Crystals that contain oxygen and their calculated band gaps

This table gives the band gaps of 12 crystals that contain oxygen, as obtained from PBE+SOC calculations carried out in FLEUR MaX-R8.1. We did not relax the structures again. They had already been relaxed with PBEsol. The column with the mean atomic mass contains no calculated values. These follow from the formula of each crystal.

\begin{tabular}{lrrr}
\hline
crystal & structure & mean atomic mass (u) & band gap (eV) \\
\hline
Ba3PbO & Pm-3m & 127.04 & 0.00 \\
BaIrO3 & cubic perovskite & 75.51 & 0.00 \\
IrO2 & Pa-3 & 74.74 & 0.00 \\
ZrHfCO & P4/mmm & 74.43 & 0.00 \\
HfO2 & P4\_2/mnm & 70.16 & 4.01 \\
CdO & wurtzite & 64.20 & 0.00 \\
BaSnO3 & cubic perovskite & 60.81 & 0.91 \\
CaCdO2 & P4/mmm & 46.12 & 0.49 \\
Y2O3 & P-3m1 & 45.16 & 4.23 \\
ZrO2 & I4\_1/amd & 41.07 & 3.96 \\
LaYAl2O6 & P-3m1 & 37.78 & 3.58 \\
TiO2 & P4\_2/mnm & 26.62 & 1.88 \\
\hline
\end{tabular}

In most cases, a larger band gap goes together with a lower mean atomic mass. The trend does not hold for HfO2 and CaCdO2. Although HfO2 has the larger band gap of the two (4.01 eV against 0.49 eV), its mean atomic mass is higher than that of CaCdO2 (70.16 u against 46.12 u). If the table is split into the 3 crystals that contain barium and the others, the mean band gap is 0.30 eV for the first group and 2.02 eV for the second.